20 point defects in crystals that contain niobium were calculated with PBEsol in VASP 6.6.1. The table gives their maximum shift of a host atom, density of states near the Fermi level and defect formation energy.

\begin{tabular}{lrrrrr}
\hline
crystal & crystal structure & defect & max. shift of a host atom (Å) & DOS within 0.4 eV of the Fermi level (states/eV per atom) & defect formation energy (eV) \\
\hline
TaNb2N3 & P-6m2 & O interstitial, +1.5\% biaxial strain in the (0001) plane, cell of 25 atoms & 0.1 & 0.1 & 0.098 \\
TiNbRuMo & F-43m & Ru-on-Ti antisite, cell of 32 atoms & 0.0 & 0.8 & 0.622 \\
TiNbAl6 & C2/m & Ti-on-Al antisite (next to 8 Al, 3 Nb and 1 Ti), cell of 24 atoms & 0.0 & 0.4 & 0.901 \\
Ti2NbCN2 & P3m1 & C vacancy, cell of 23 atoms & 0.1 & 0.4 & 0.977 \\
Nb2CN & R-3m & C vacancy, cell of 27 atoms & 0.0 & 0.4 & 0.991 \\
TiNbSi4 & Amm2 & Nb vacancy, cell of 29 atoms & 0.2 & 0.3 & 1.855 \\
Nb3CN2 & Immm & Nb vacancy (site 1 of 2), cell of 29 atoms & 0.1 & 0.4 & 1.861 \\
TaNbCo6 & P-6m2 & Co vacancy (site 1 of 2), cell of 23 atoms & 0.1 & 1.1 & 2.109 \\
NbPbO3 & cubic perovskite & Nb vacancy, cell of 39 atoms & 0.3 & 0.3 & 2.200 \\
TiTa2NbAl12 & Pmmm & Al vacancy (site 5 of 6), cell of 31 atoms & 0.1 & 0.4 & 2.350 \\
Nb2PC & P6\_3/mmc & P vacancy, cell of 31 atoms & 0.0 & 0.4 & 2.643 \\
Hf4Nb2C3N3 & Pm & N vacancy (site 1 of 3), cell of 23 atoms & 0.1 & 0.3 & 2.842 \\
Nb3Te4 & P6\_3/m & Te-on-Nb antisite, cell of 28 atoms & 0.4 & 0.4 & 3.104 \\
NbWMoSi6 & Fmm2 & Si vacancy (next to 1 Mo, 3 Nb, 5 Si and 1 W), cell of 26 atoms & 0.1 & 0.4 & 3.260 \\
TaNbCN & P3m1 & N vacancy, cell of 35 atoms & 0.0 & 0.5 & 3.648 \\
TiNbCN & R3m & Nb vacancy, cell of 27 atoms & 0.1 & 0.3 & 3.759 \\
Nb3Al & Pm-3n & Al vacancy, cell of 31 atoms & 0.0 & 1.3 & 4.028 \\
TaNbC2 & P-6m2 & Nb vacancy, cell of 31 atoms & 0.1 & 0.3 & 4.943 \\
TiNbAlC & P-6m2 & Ti vacancy, +0.5\% biaxial strain in the (0001) plane, cell of 31 atoms & 0.1 & 0.4 & 5.176 \\
KBa2Nb3O9 & P-3m1 & O vacancy (site 1 of 2), cell of 29 atoms & 0.1 & 0.3 & 6.559 \\
\hline
\end{tabular}

The defect formation energy and the maximum shift of a host atom do not follow each other in any clear way here.